### Density of states near the Fermi level, formation energy and volume per atom for a set of crystals that contain tungsten

Here are the density of states near the Fermi level, formation energy and volume per atom I calculated for 9 crystals that contain tungsten, using r2SCAN+SOC as implemented in the unnamed code.

| crystal | structure | DOS within 0.2 eV of the Fermi level (states/eV per atom) | formation energy (eV/atom) | volume per atom (Å³) |
|---|---|---|---|---|
| Ta2WCN2 | Pm | 0.131 | -0.75 | 11.29 |
| CdWN2 | P6_3/mmc | 0.096 | -0.16 | 11.31 |
| WN | wurtzite | 0.651 | -0.11 | 11.67 |
| ZrVW2N2 | Amm2 | 0.556 | -0.56 | 12.74 |
| PtRu2W | Heusler | 1.007 | 0.20 | 14.70 |
| TaWMo4 | Cmmm | 0.449 | -0.10 | 16.00 |
| TaWGe | P4/nmm | 0.625 | -0.04 | 16.36 |
| Ti2W | Cmcm | 1.171 | 0.14 | 16.47 |
| Nb3AgPtW3 | Pmmm | 0.908 | 0.12 | 16.67 |

Ti2W comes out with the highest density of states near the Fermi level in the table (1.171 states/eV per atom), and CdWN2 with the lowest density of states near the Fermi level (0.096 states/eV per atom). The formation energy and the density of states near the Fermi level broadly go together here, so that a higher formation energy usually comes with a higher density of states near the Fermi level. Not every pair fits, though. CdWN2 has a formation energy of -0.16 eV/atom and Ta2WCN2 one of -0.75 eV/atom, so CdWN2 is the one with the higher formation energy, and still its density of states near the Fermi level of 0.096 states/eV per atom is lower than the 0.131 states/eV per atom of Ta2WCN2. If you separate out the 4 crystals that contain nitrogen, their mean density of states near the Fermi level is 0.359 states/eV per atom, against 0.832 states/eV per atom for the remaining ones.